Using VASP 6.6.1 with PBE+U, I obtained Fermi velocity, mean nearest-neighbour distance and density of states near the Fermi level for 8 crystals that contain copper. These are listed in the table. Unlike the other values, the mean atomic mass follows from the formula alone.

| crystal | mean Fermi velocity (×10⁵ m/s) | mean atomic mass (u) | mean nearest-neighbour distance (Å) | DOS within 0.2 eV of the Fermi level (states/eV per atom) |
|---|---|---|---|---|
| LuYCu2 (Heusler) | 5.2 | 97.74 | 2.9817 | 0.54 |
| YInCu2 (Heusler) | 6.7 | 82.70 | 2.8832 | 0.36 |
| CaCuTeO (Pmmm) | 3.8 | 61.81 | 2.3972 | 0.47 |
| CuS (P4_2/mmc) | 6.8 | 47.80 | 2.2973 | 0.37 |
| CuO (P4_2/mmc) | 3.4 | 39.77 | 1.9426 | 0.50 |
| CuSe (P4_2/mmc) | 7.9 | 71.26 | 2.4300 | 0.36 |
| ErYCu2 (Heusler) | 4.9 | 95.81 | 3.0007 | 0.58 |
| GaCuO2 (P3m1) | 1.7 | 41.32 | 1.9069 | 0.23 |

I find the largest mean nearest-neighbour distance for ErYCu2 (3.0007 Å) and the smallest for GaCuO2 (1.9069 Å). In most cases I see a larger mean nearest-neighbour distance go along with a higher mean atomic mass.

This does not hold for LuYCu2 and ErYCu2. Although LuYCu2 has the higher mean atomic mass (97.74 u against 95.81 u), its mean nearest-neighbour distance of 2.9817 Å is smaller than that of ErYCu2, 3.0007 Å. The series CuO 1.9426 Å, CuS 2.2973 Å, CuSe 2.4300 Å shows the mean nearest-neighbour distance rising at each step down the group.